# Density of states near the Fermi level and Fermi velocity of crystals of the NiAs type

The values of density of states near the Fermi level and Fermi velocity in this table are calculated, not measured. They come from PBEsol runs in FLEUR MaX-R8.1 for 7 crystals of the NiAs type. All calculations start from structures that had been relaxed with r2SCAN. The mean atomic mass is given for reference. It follows from the formula alone.

| crystal | DOS within 0.2 eV of the Fermi level (states/eV per atom) | mean atomic mass (u) | mean Fermi velocity (×10⁵ m/s) |
|---|---|---|---|
| MnSb | 0.6 | 88.35 | 4.969 |
| PdGe | 0.4 | 89.53 | 8.233 |
| CuSn | 0.3 | 91.13 | 11.223 |
| NbTe | 0.8 | 110.25 | 4.324 |
| AgSn | 0.4 | 113.29 | 11.420 |
| MnBi | 0.5 | 131.96 | 5.005 |
| AuSn | 0.3 | 157.84 | 11.393 |

The Fermi velocity tends to fall as the density of states near the Fermi level rises. Some crystals do not follow this. Compare AgSn with CuSn. The density of states near the Fermi level of AgSn is higher, at 0.4 states/eV per atom versus 0.3 states/eV per atom. Its Fermi velocity, at 11.420 ×10⁵ m/s versus 11.223 ×10⁵ m/s, is higher all the same.

Of all entries, AgSn shows the highest Fermi velocity (11.420 ×10⁵ m/s). The lowest Fermi velocity belongs to NbTe (4.324 ×10⁵ m/s). The mean Fermi velocity is 11.345 ×10⁵ m/s for the 3 crystals that contain tin. It is 5.633 ×10⁵ m/s for the remaining ones. In the series CuSn 11.223 ×10⁵ m/s, AgSn 11.420 ×10⁵ m/s, AuSn 11.393 ×10⁵ m/s, one element moves down its group of the periodic table. The Fermi velocity does not change in one direction throughout.